The table below lists density of states near the Fermi level and mean nearest-neighbour distance for 14 films with (100) faces that contain silicon. All values were calculated at the PBE level with VASP.

```
crystal         crystal structure                     film  DOS within 0.2 eV of the Fermi level (states/eV per atom)  mean nearest-neighbour distance (Å)
NiIrSi2(100)               Pmn2_1                   12.2 Å                                                        0.3                                2.332
Ir2SiGe(100)                 P2_1                    4.8 Å                                                        0.4                                2.466
NiPdRuSi6(100)               I4mm                    5.9 Å                                                        0.4                                2.358
PdSi(100)                    Pnma                   11.1 Å                                                        0.4                                2.432
NiPtSiGe(100)              Pmn2_1                    5.3 Å                                                        0.5                                2.342
WSi2(100)                  I4/mmm                    9.7 Å                                                        0.5                                2.574
TiSi(100)                    Pnma                   16.3 Å                                                        0.5                                2.472
LiYAlSi2(100)                Imm2                    4.0 Å                                                        0.6                                2.564
HfNi2Si2(100)              I4/mmm                    3.8 Å                                                        0.6                                2.332
SrSi(100)                    Cmcm                    9.6 Å                                                        0.6                                2.843
Ti3AlSi2(100)                   –  10 Å, Al at the surface                                                        0.7                                2.491
CaMnSi(100)                P4/nmm                    3.9 Å                                                        0.9                                2.558
YSi(100)                     Cmcm                    8.6 Å                                                        0.9                                2.697
YTiSi(100)                 P4/nmm                    6.1 Å                                                        1.0                                2.716
```

There is a tendency for the mean nearest-neighbour distance to be larger in crystals whose density of states near the Fermi level is higher, with some exceptions. The tendency does not hold for HfNi2Si2(100) compared with Ir2SiGe(100). With a higher density of states near the Fermi level (0.6 states/eV per atom, against 0.4 states/eV per atom for Ir2SiGe(100)), HfNi2Si2(100) has a smaller mean nearest-neighbour distance, 2.332 Å against 2.466 Å.